The table reports electron affinity, ionisation energy and band gap for 8 films that contain oxygen. These values were not measured but calculated, with HSE06@PBE in GPAW 26.7.0. The geometries used here had been obtained beforehand by relaxation with r2SCAN.

```
crystal       crystal structure    film  electron affinity (eV)  ionisation energy (eV)  band gap (eV)
LuPO4(110)             I4_1/amd   9.6 Å                   2.348                     8.8            6.5
ZrHfO4(010)                  Pc   5.2 Å                   2.695                     8.5            5.8
YNbO4(010)                 Imm2  13.2 Å                   2.376                     7.8            5.5
KBrO3(11-20)                R3m   5.9 Å                   1.637                     7.7            6.1
Na3BiO4(100)              I-42m  13.1 Å                   4.801                     7.2            2.4
Li2O(111)          antifluorite  10.5 Å                   0.889                     5.2            4.3
LaSO(110)                  Cmce  10.7 Å                   1.332                     4.2            2.9
CsAuO(100)                 Cmcm  11.6 Å                   1.364                     3.6            2.2
```

Values of the band gap range from 2.2 eV for CsAuO(100) to 6.5 eV for LuPO4(110). In most cases, the band gap is larger where the ionisation energy is higher. The tendency does not hold for ZrHfO4(010) and KBrO3(11-20). With an ionisation energy of 8.5 eV, ZrHfO4(010) exceeds KBrO3(11-20) (7.7 eV), but its band gap, 5.8 eV, is smaller than that of KBrO3(11-20), 6.1 eV.